## Calculated values for point defects in crystals that contain germanium, change in volume per atom and distance to the site's neighbours

Using rVV10 in the unnamed code, we computed the change in volume per atom and distance to the site's neighbours of 10 point defects in crystals that contain germanium. The table summarizes what came out.

```json
[
  {"crystal": "GeAs2Te4", "crystal structure": "R-3m", "defect": "12.5% Bi", "change in volume (%)": 2.49, "mean distance to neighbours (Å)": 3.15},
  {"crystal": "Ga2GeSb2Te7", "crystal structure": "P3m1", "defect": "Sn-doped, cell of 48 atoms", "change in volume (%)": 0.89, "mean distance to neighbours (Å)": 3.09},
  {"crystal": "GeSnI2Br2", "crystal structure": "P2/m", "defect": "Sb-doped, cell of 24 atoms", "change in volume (%)": 0.37, "mean distance to neighbours (Å)": 3.08},
  {"crystal": "GeBi2Te4", "crystal structure": "R-3m", "defect": "Si-doped, cell of 28 atoms", "change in volume (%)": -2.05, "mean distance to neighbours (Å)": 3.08},
  {"crystal": "GeBi2Sb2Te7", "crystal structure": "P3m1", "defect": "Hf-doped, cell of 36 atoms", "change in volume (%)": 0.34, "mean distance to neighbours (Å)": 2.96},
  {"crystal": "Ge4Se3S", "crystal structure": "Pm", "defect": "16.7% Cl", "change in volume (%)": -1.31, "mean distance to neighbours (Å)": 2.94},
  {"crystal": "MgGe2Br6", "crystal structure": "P-3m1", "defect": "Ga-doped, cell of 36 atoms", "change in volume (%)": -0.34, "mean distance to neighbours (Å)": 2.82},
  {"crystal": "GeS", "crystal structure": "Pnma", "defect": "25% Si", "change in volume (%)": -6.54, "mean distance to neighbours (Å)": 2.67},
  {"crystal": "GeSe", "crystal structure": "Pnma", "defect": "12.5% Pt", "change in volume (%)": -2.46, "mean distance to neighbours (Å)": 2.48},
  {"crystal": "GeSn6C5", "crystal structure": "P3m1", "defect": "B-doped, cell of 36 atoms", "change in volume (%)": 0.32, "mean distance to neighbours (Å)": 2.26}
]
```

In most rows, a larger change in volume per atom is paired with a larger distance to the site's neighbours. Treat this as a tendency, not a rule. When B-doped GeSn6C5 and Si-doped GeBi2Te4 are compared, the tendency is reversed: B-doped GeSn6C5 has the larger change in volume per atom, 0.32 % against -2.05 %, yet its distance to the site's neighbours is smaller, 2.26 Å against 3.08 Å. The distance to the site's neighbours spans a range from 2.26 Å for B-doped GeSn6C5 up to 3.15 Å for GeAs2Te4 with 12.5% Bi. Averaged over the 4 crystals that contain tellurium, the distance to the site's neighbours is 3.07 Å, compared with 2.71 Å for the remaining crystals.